### Elastic constant C33, volume per atom, transverse speed of sound and bulk modulus for a set of crystals that contain phosphorus

We ran r2SCAN calculations in VASP for 11 crystals that contain phosphorus and report their elastic constant C33, volume per atom, transverse speed of sound and bulk modulus in the following table.

| crystal | C33 (GPa) | volume per atom (Å³) | transverse speed of sound (km/s) | bulk modulus (GPa) |
|---|---|---|---|---|
| AlB2PN2 (P3m1) | 552.7 | 9.6 | 6.624 | 217.89 |
| GaB2PN2 (I-4m2) | 431.1 | 9.6 | 6.277 | 215.71 |
| Zr2PC (P4/mmm) | 398.6 | 15.9 | 4.495 | 173.90 |
| CuPN2 (I-42d) | 360.9 | 9.5 | 4.544 | 224.02 |
| Y2PN (P4/mmm) | 242.6 | 19.0 | 4.146 | 111.02 |
| Ga2InP3 (P3m1) | 174.1 | 22.0 | 3.310 | 80.96 |
| AlIn2AsP2 (P3m1) | 140.9 | 24.7 | 2.905 | 70.78 |
| GaIn2AsP2 (P3m1) | 140.2 | 24.7 | 2.790 | 69.47 |
| AlInSbP (P3m1) | 131.6 | 27.5 | 2.689 | 60.98 |
| InCdPS (R3m) | 113.7 | 25.6 | 2.349 | 64.84 |
| GaIn2Sb2P (I-4m2) | 83.1 | 29.8 | 2.357 | 54.06 |

As a rule, the volume per atom tends to be smaller where the bulk modulus is higher.